Calculated minimum direct gaps are tabulated for 11 crystals of space group I-4. Calculations were done with AM05 in Quantum ESPRESSO. The geometries used here come from an earlier relaxation with r2SCAN. No calculation was needed for the mean atomic mass, which follows directly from the formula.

```
crystal,mean atomic mass (u),minimum direct gap (eV)
ZrHfGe2O8,45.25,4.177
Hf2NbAlO8,50.41,3.300
HfTiGe2O8,41.63,2.738
Sc2CdS4,47.22,2.655
HfGe2SnO8,47.54,2.429
LiCdAgSiS4,47.94,1.948
Sc2CdTe4,101.82,1.683
CdCuAgSiS4,55.02,0.860
CuAuRe2O8,63.41,0.646
CdAgAuSiS4,71.70,0.619
In2HgTe4,134.38,0.569
```

Of all entries, ZrHfGe2O8 has the largest minimum direct gap (4.177 eV) and In2HgTe4 the smallest (0.569 eV). Where the mean atomic mass is higher, the minimum direct gap is usually smaller. Compare Hf2NbAlO8 (mean atomic mass 50.41 u, minimum direct gap 3.300 eV) with Sc2CdS4 (mean atomic mass 47.22 u, minimum direct gap 2.655 eV). Hf2NbAlO8 has the higher mean atomic mass, yet the larger minimum direct gap. The tendency is also broken by Sc2CdTe4 and CuAuRe2O8. The mean atomic mass of Sc2CdTe4 is higher than that of CuAuRe2O8 (101.82 u compared with 63.41 u), yet Sc2CdTe4 shows a larger minimum direct gap (1.683 eV compared with 0.646 eV). A mean minimum direct gap of 3.161 eV is found for the 4 crystals that contain hafnium, against 1.283 eV for the rest.